Here we turn to 7 films that contain zinc. Their minimum direct gap and electron affinity, as listed in the table, come from calculations with PBE performed in Quantum ESPRESSO 7.5.

| crystal | crystal structure | film | minimum direct gap (eV) | electron affinity (eV) |
|---|---|---|---|---|
| MgZn4Se4S(11-20) | R3m | 4.0 Å | 2.431 | 3.449 |
| ZnS(10-10) | wurtzite | 6.7 Å | 2.363 | 3.671 |
| HgZnTe2(11-20) | P3m1 | 4.5 Å | 1.991 | 3.464 |
| ZnCd3HgTe5(11-20) | R3m | 9.2 Å | 1.198 | 4.027 |
| ZnHg2Se2S(010) | Cm | 6.3 Å | 1.046 | 4.533 |
| Mg2ZnO3(010) | C2/m | 4.5 Å | 0.977 | 3.997 |
| ZnBi2O6(001) | P4_2/mnm | 5.0 Å | 0.742 | 6.237 |

No crystal in the table exceeds ZnBi2O6(001) in electron affinity (6.237 eV), and none falls below MgZn4Se4S(11-20) (3.449 eV). A larger electron affinity generally goes along with a smaller minimum direct gap in this table. A comparison of ZnS(10-10) with HgZnTe2(11-20) runs the other way. With 3.671 eV against 3.464 eV, the electron affinity of ZnS(10-10) is larger, while its minimum direct gap, 2.363 eV against 1.991 eV, is larger.